**Band gaps of crystals that contain barium**

Using GPAW and WC, the band gaps were calculated for 15 crystals that contain barium, as listed in the table below. All calculations start from structures that had already been relaxed with r2SCAN. The mean atomic mass needs no calculation, since the formula alone fixes it.

<table>
<tr><th>crystal</th><th>structure</th><th>mean atomic mass (u)</th><th>band gap (eV)</th></tr>
<tr><td>BaRu2As2</td><td>I4/mmm</td><td>98</td><td>0.00</td></tr>
<tr><td>BaPtSi</td><td>P2_13</td><td>120</td><td>0.00</td></tr>
<tr><td>BaTiS3</td><td>cubic perovskite</td><td>56</td><td>0.00</td></tr>
<tr><td>BaPtSn</td><td>P2_13</td><td>150</td><td>0.00</td></tr>
<tr><td>BaMgSi</td><td>P4/nmm</td><td>63</td><td>0.00</td></tr>
<tr><td>BaPtGe</td><td>P2_13</td><td>135</td><td>0.00</td></tr>
<tr><td>BaZrNi2Sb2</td><td>R3m</td><td>98</td><td>0.00</td></tr>
<tr><td>BaMg2Sb2</td><td>I4/mmm</td><td>86</td><td>0.41</td></tr>
<tr><td>BaSrPt2O6</td><td>P-6m2</td><td>71</td><td>1.62</td></tr>
<tr><td>BaSr2Ti3O9</td><td>P4/mmm</td><td>40</td><td>1.80</td></tr>
<tr><td>Ba2ZrTiO6</td><td>P4/mmm</td><td>51</td><td>1.81</td></tr>
<tr><td>Ba3ZrTi2O9</td><td>Pmm2</td><td>50</td><td>2.11</td></tr>
<tr><td>Ba2TiSnO6</td><td>P4/mmm</td><td>54</td><td>2.41</td></tr>
<tr><td>Ba4Hf5PbO15</td><td>P4/mmm</td><td>76</td><td>3.42</td></tr>
<tr><td>BaMoO4</td><td>I4_1/a</td><td>50</td><td>3.97</td></tr>
</table>

Splitting the table helps here: 7 crystals contain oxygen, with a mean band gap of 2.45 eV, against 0.05 eV for the others. The band gap mostly falls as the mean atomic mass rises. It does not hold for BaMg2Sb2 and BaTiS3. Here the crystal with the higher mean atomic mass, BaMg2Sb2 (86 u against 56 u), is also the one whose band gap is larger (0.41 eV against 0.00 eV).